**Computed defect formation energy and gap between filled and empty levels for point defects in crystals that contain selenium**

For 9 point defects in crystals that contain selenium, the defect formation energy and gap between filled and empty levels were calculated with PBE using VASP and are given below.

| crystal | crystal structure | defect | defect formation energy (eV) | gap between filled and empty levels (eV) |
|---|---|---|---|---|
| ZrSnSe2S2 | – | S-on-Se antisite, sheet, cell of 36 atoms | -0.141 | 0.083 |
| Ge3SnSe3S | R3m | Se vacancy (site 2 of 3), cell of 31 atoms | 2.166 | 0.000 |
| In4Se3S3 | R32 | H interstitial, cell of 31 atoms | 0.547 | 0.000 |
| AlCuSe2 | I-42d | Se vacancy, cell of 31 atoms | 3.070 | 1.172 |
| Cs5AgSe3 | P-62m | Se vacancy, cell of 26 atoms | 2.487 | 1.245 |
| Ba2As2Se5 | P2_1 | Ba interstitial, cell of 37 atoms | -1.225 | 0.000 |
| Li2Se | Immm | Se vacancy, +0.5% biaxial strain in the (110) plane, cell of 23 atoms | 0.690 | 1.095 |
| Li3PSe2S2 | P-42_1m | Li-on-Se antisite, cell of 32 atoms | 0.756 | 0.000 |
| MgZnSe2 | P3m1 | Se vacancy (next to 1 Mg and 3 Zn), cell of 35 atoms | 3.619 | 1.332 |

The defect formation energy and the gap between filled and empty levels tend to rise together: a higher defect formation energy usually comes with a larger gap between filled and empty levels. The Se vacancy in Ge3SnSe3S and the S-on-Se antisite in ZrSnSe2S2 run against this tendency. The defect formation energy is 2.166 eV for the Se vacancy in Ge3SnSe3S and -0.141 eV for the S-on-Se antisite in ZrSnSe2S2, but the gap between filled and empty levels of the Se vacancy in Ge3SnSe3S, 0.000 eV, is smaller than that of the S-on-Se antisite in ZrSnSe2S2, 0.083 eV. The 4 crystals that contain sulfur have a mean gap between filled and empty levels of 0.021 eV. For the others, the mean is 0.969 eV.

Defect energies are for neutral defects, with atoms exchanged against the pure elements.